# Point defects in crystals that contain aluminium, calculated change in volume per atom and maximum gap near the Fermi level

The following values of change in volume per atom and maximum gap near the Fermi level were calculated for 19 point defects in crystals that contain aluminium with PBEsol, using VASP.

```
crystal      crystal structure                                          defect  change in volume (%)  max. gap near the Fermi level (eV)
Al2GaIn2Sb5               Imm2                      Cd-doped, cell of 30 atoms                  -0.4                                 0.2
VAlSe4                     I-4                      Ti-doped, cell of 30 atoms                  -0.1                                 0.4
Al2O3                     R-3c                      Au-doped, cell of 40 atoms                   3.2                                 2.8
AlGaIn2N4                  I-4                      As-doped, cell of 32 atoms                   0.1                                 0.5
Al6P5N                    P31m                       C-doped, cell of 36 atoms                  -3.1                                 1.4
AlGa4AsP4                  R3m                      Si-doped, cell of 30 atoms                  -0.6                                 1.0
YAlN2                     R-3m                      Mg-doped, cell of 28 atoms                  -2.3                                 0.9
AlGa2P3                   P3m1                      Si-doped, cell of 24 atoms                  -1.0                                 1.2
ScAlGaN3                  I4mm  16.7% S, −2% biaxial strain in the (001) plane                  18.5                                 0.5
AlGaCu2O4                P-3m1                      Sn-doped, cell of 32 atoms                   4.1                                 0.6
ScAl2GaN4                P-42m                      Ge-doped, cell of 32 atoms                   0.7                                 2.7
AlBAs2              I2_12_12_1                      Se-doped, cell of 32 atoms                  -0.1                                 0.6
Sc3AlInN5                  R3m                                         6.67% O                  -0.1                                 0.6
AlSb               zinc blende                                        6.25% Pb                   2.1                                 0.3
Al2GaInSb4                  Cm                                        12.5% Te                   1.9                                 0.3
Al2AsP                   P-4m2                      Se-doped, cell of 32 atoms                   0.4                                 1.2
AlN                   wurtzite                      Ga-doped, cell of 36 atoms                   0.5                                 4.0
Al5GaSb6                    Cm                                        5.56% Te                   0.7                                 0.8
Al5Ga3N8                  P3m1                                         4.17% C                   0.8                                 2.5
```

The largest change in volume per atom in the table belongs to ScAlGaN3 with 16.7% S, at 18.5 %. The smallest change in volume per atom belongs to C-doped Al6P5N, at -3.1 %. Within this set, the change in volume per atom does not follow the maximum gap near the Fermi level in any clear way. The 3 crystals that contain scandium have a mean change in volume per atom of 6.4 %, the others one of 0.4 %.